Calculated Young's modulus and Debye temperature of crystals that contain gallium

Listed here are 17 crystals that contain gallium together with their Young's modulus and Debye temperature, as calculated in UPET at the PET-MAD-S 1.6 level. Unlike the other columns, the mean atomic mass is fixed by the formula and was not calculated.

| crystal | structure | Young's modulus (GPa) | mean atomic mass (u) | elastic Debye temperature (K) |
|---|---|---|---|---|
| YSc4GaN6 | Cmmm | 336 | 35 | 766.4 |
| Al3GaIn2N6 | Cm | 248 | 39 | 618.4 |
| ScGa5N6 | P3m1 | 214 | 40 | 560.8 |
| AlGa3F12 | Im-3m | 168 | 29 | 593.4 |
| GaB2SbAs2 | P3m1 | 167 | 60 | 441.2 |
| AlGa4P5 | I-4m2 | 121 | 46 | 435.1 |
| AlGa2As2P | I-4m2 | 106 | 58 | 367.5 |
| Al2GaAs2P | P1 | 105 | 51 | 390.8 |
| Al2GaIn2P5 | Cm | 101 | 51 | 381.4 |
| Ga7Sb3P4 | Cm | 100 | 70 | 330.2 |
| Ga13C2 | R-3m | 93 | 62 | 324.3 |
| Ga3Sb2As | Imm2 | 83 | 88 | 273.4 |
| Ga3InSb2As2 | Fmm2 | 78 | 90 | 262.5 |
| AlGaIn2S6 | R3 | 77 | 52 | 316.0 |
| GaCuTe2 | I4_1/amd | 76 | 97 | 238.4 |
| Y2GaIn2As | Amm2 | 51 | 92 | 199.8 |
| Ga2TeSe2 | I4_1md | 45 | 85 | 209.9 |

As a rule, though not always, a higher Debye temperature comes with a higher Young's modulus. AlGa3F12 does not follow this pattern: its Debye temperature is higher than that of ScGa5N6 (593.4 K against 560.8 K), yet its Young's modulus is lower (168 GPa against 214 GPa). The highest Debye temperature here belongs to YSc4GaN6 (766.4 K), and the lowest to Y2GaIn2As (199.8 K).